**Calculated lattice parameter c, density and mean nearest-neighbour distance of crystals of space group P-62m that contain arsenic**

For each of 6 crystals of space group P-62m that contain arsenic, the lattice parameter c, density and mean nearest-neighbour distance given in the table were obtained from r2SCAN calculations carried out with GPAW 26.7.0.

```
crystal      c (Å)  density (g/cm³)  mean nearest-neighbour distance (Å)
CaAgAs      4.2859              5.7                                 2.83
Ca3Ag3As2P  4.2491              5.5                                 2.81
Hf3As2S3    3.6902              7.9                                 2.58
Hf3Cu4As2   3.9908             11.2                                 2.53
TaAs        3.3021             10.6                                 2.52
MnFeAs      3.3387              7.8                                 2.44
```

Crystals with a larger lattice parameter c tend to have a larger mean nearest-neighbour distance as well, although the trend is not without exceptions. An exception is Hf3Cu4As2. Its lattice parameter c (3.9908 Å) is larger than that of Hf3As2S3 (3.6902 Å), yet its mean nearest-neighbour distance, 2.53 Å, is smaller than the 2.58 Å of Hf3As2S3. Among the crystals in the table, CaAgAs has the largest lattice parameter c, at 4.2859 Å, and TaAs has the smallest lattice parameter c, at 3.3021 Å.